Films with (110) faces: density of states near the Fermi level, surface energy and mean nearest-neighbour distance

Here we collect 16 films with (110) faces. For each, the density of states near the Fermi level, surface energy and mean nearest-neighbour distance were calculated with PBEsol, using the unnamed code.

```
crystal         crystal structure    film  DOS within 0.2 eV of the Fermi level (states/eV per atom)  surface energy (J/m²)  mean nearest-neighbour distance (Å)
YBi(110)                rock salt   6.6 Å                                                      0.496                    1.1                                3.073
HfCd(110)                  P4/nmm   8.6 Å                                                      0.792                    1.6                                2.967
Ta8Au(110)                 I4/mmm  20.4 Å                                                      0.907                    3.0                                2.805
SrZn2Ag(110)               P4/mmm  12.1 Å                                                      0.497                    0.4                                2.791
ZrRu(110)               CsCl type  18.3 Å                                                      0.524                    2.3                                2.753
Ti(110)                       fcc   4.3 Å                                                      1.494                    2.1                                2.708
Mn2IrGe(110)                F-43m   4.1 Å                                                      0.706                    1.9                                2.541
Ru(110)                       fcc   8.0 Å                                                      1.201                    3.2                                2.540
NiRu(110)                  P4/mmm  10.9 Å                                                      1.489                    3.0                                2.503
Ta2Ni3(110)                P4/nmm   8.9 Å                                                      0.624                    2.5                                2.481
Al2CoIr(110)              Heusler   8.3 Å                                                      0.621                    2.3                                2.480
Al2NiCu(110)               P4/mmm   8.2 Å                                                      0.405                    1.5                                2.460
AlNiCu(110)                  I4mm  12.3 Å                                                      0.449                    1.7                                2.427
TiNi4Mo(110)                 C2/m   5.0 Å                                                      1.251                    3.0                                2.402
NiSi(110)                   P2_13   9.5 Å                                                      0.406                    1.3                                2.293
TiTaNb2C4(110)               P4mm   6.6 Å                                                      0.285                    1.7                                2.124
```

The density of states near the Fermi level ranges from 0.285 states/eV per atom for TiTaNb2C4(110) up to 1.494 states/eV per atom for Ti(110). Crystals with a higher surface energy mostly have a higher density of states near the Fermi level as well, although this is a tendency rather than a strict rule. An exception appears with TiTaNb2C4(110) and SrZn2Ag(110). The density of states near the Fermi level of TiTaNb2C4(110) is lower (0.285 states/eV per atom, against 0.497 states/eV per atom for SrZn2Ag(110)), even though TiTaNb2C4(110) has the higher surface energy (1.7 J/m², against 0.4 J/m²).